This table holds the density of states near the Fermi level, change in volume per atom and distance to the site's neighbours of 9 point defects in crystals that contain sulfur. The numbers come from HSE06 calculations run in the unnamed code.

\begin{tabular}{lrrrrr}
\hline
crystal & crystal structure & defect & DOS within 0.4 eV of the Fermi level (states/eV per atom) & change in volume (\%) & mean distance to neighbours (Å) \\
\hline
V5S4 & I4/m & Sn-doped, cell of 27 atoms & 0.4 & 4.295 & 2.63 \\
ScS & rock salt & 12.5\% Se & 0.4 & 2.485 & 2.79 \\
CuAsS & Pnma & Cl-doped, cell of 24 atoms & 0.1 & 1.696 & 2.55 \\
Cu2GeS3 & Imm2 & As-doped, cell of 30 atoms & 0.1 & 0.933 & 2.34 \\
NbS & WC type & 5.56\% Se & 0.5 & 0.808 & 2.57 \\
TiS & NiAs type & 4.17\% Se & 0.4 & 0.669 & 2.53 \\
Nb3S4 & P6\_3/m & Mo-doped, cell of 28 atoms & 0.3 & -0.285 & 2.56 \\
Ir3S8 & R-3 & P-doped, cell of 33 atoms & 0.0 & -0.346 & 2.30 \\
Cu3SbS4 & I-42m & 25\% N & 0.4 & -11.651 & 1.96 \\
\hline
\end{tabular}

Of all crystals in the table, Sn-doped V5S4 has the largest change in volume per atom (4.295 %). Cu3SbS4 with 25% N has the smallest change in volume per atom (-11.651 %). Compare the distance to the site's neighbours and change in volume per atom columns. Mostly, where the distance to the site's neighbours is larger, the change in volume per atom is larger too. The trend is not strict. For Mo-doped Nb3S4 the distance to the site's neighbours is 2.56 Å, for As-doped Cu2GeS3 it is 2.34 Å. So Mo-doped Nb3S4 has the larger distance to the site's neighbours. But the change in volume per atom of Mo-doped Nb3S4 (-0.285 %) is smaller than that of As-doped Cu2GeS3 (0.933 %). Take the 3 crystals that contain copper. On average, their change in volume per atom is -3.007 %. The other crystals average 1.271 %.